**Calculated mean nearest-neighbour distance, electron affinity and surface energy of films that contain arsenic**

For 13 films that contain arsenic, the mean nearest-neighbour distance, electron affinity and surface energy were calculated with r2SCAN using the unnamed plane-wave code, and the results are gathered in the following table.

```
crystal	crystal structure	film	mean nearest-neighbour distance (Å)	electron affinity (eV)	surface energy (J/m²)
AlGa4As3P2(100)	I-4m2	5.9 Å	2.386	4.892	0.9
CdGeAsP(11-20)	R3m	10.2 Å	2.412	4.753	0.3
Al3Ga3Sb2As4(010)	Cm	6.3 Å	2.484	4.742	0.8
CuSiAsS(11-20)	R3m	7.5 Å	2.212	4.694	0.6
In3Sb2As(010)	Imm2	6.9 Å	2.725	4.389	0.5
Ga2AgAsSe2(100)	I-4m2	4.0 Å	2.376	4.176	0.4
Al3As2P(11-20)	P3m1	7.9 Å	2.381	4.173	0.9
Al2GaInSbAs3(010)	Cm	10.4 Å	2.490	4.155	0.7
GaInBiAs(11-20)	R3m	11.0 Å	2.565	4.008	0.5
GaIn4As5(100)	Imm2	8.6 Å	2.554	3.921	0.6
In3AsP2(11-20)	P3m1	8.3 Å	2.547	3.890	0.6
BaCd2As2(10-11)	P-3m1	13.9 Å	2.808	3.779	0.7
CsCd4As3(11-20)	R-3m	9.0 Å	2.781	3.488	0.4
```

Of all the crystals listed, AlGa4As3P2(100) shows the largest electron affinity (4.892 eV), while the smallest electron affinity belongs to CsCd4As3(11-20) (3.488 eV). In most cases, a crystal whose mean nearest-neighbour distance is larger than that of another has the smaller electron affinity of the two, though some pairs depart from this pattern. An exception can be seen in AlGa4As3P2(100) compared with CuSiAsS(11-20), since AlGa4As3P2(100) has a larger mean nearest-neighbour distance (2.386 Å as opposed to 2.212 Å) but a larger electron affinity (4.892 eV as opposed to 4.694 eV).